Calculated mean nearest-neighbour distance and band gap of crystals that contain germanium

Here is what I got for 8 crystals that contain germanium. The table lists their mean nearest-neighbour distance and band gap, all calculated with rVV10 in the unnamed code.

```
crystal             mean nearest-neighbour distance (Å)  band gap (eV)
Si3Ge2Sn3C4 (P3m1)                                2.095          0.000
GeSnS3 (P2_1/c)                                   2.343          1.173
ZnGe4PbN2 (P-6m2)                                 2.434          0.000
GeSe (Pnma)                                       2.616          0.796
GeTe (R-3m)                                       2.812          0.000
GeTe (R3m)                                        2.873          0.638
GeTe (Pnma)                                       2.894          0.638
GeTe (rock salt)                                  3.047          0.556
```

For these entries the mean nearest-neighbour distance and the band gap look unrelated, at least without a clear trend one way or the other.